## Crystals of space group P4/mmm that contain platinum: maximum atomic spin moment and elastic constant C11

Listed: maximum atomic spin moment and elastic constant C11 of 13 crystals of space group P4/mmm that contain platinum. All values were calculated with PBEsol in VASP.

```
crystal   max. spin moment of an atom (μB)  C11 (GPa)
Co2NiPt                              1.778     348.12
FeCo2Pt3                             2.830     469.55
Fe2Ni3Pt                             2.639     403.59
Mn2NiPt                              3.453     213.02
FePdPt2                              3.193     320.13
NbCo2Pt                              0.450     429.79
Fe6CoPt                              2.690     356.01
ZnNiPt2                              0.237     310.78
MgTiPt2                              0.239     267.02
FeAuPt2                              3.201     292.23
CoNi2Pt3                             1.878     444.06
Al2CoPt                              0.726     227.32
FeNiPt2                              3.112     355.81
```

The elastic constant C11 ranges from 213.02 GPa for Mn2NiPt to 469.55 GPa for FeCo2Pt3. Sorting by the elastic constant C11 gives no clear ordering of the maximum atomic spin moment. Split by whether they contain cobalt, the crystals give mean elastic constants C11 of 379.14 GPa (6 crystals) and 308.94 GPa (the rest).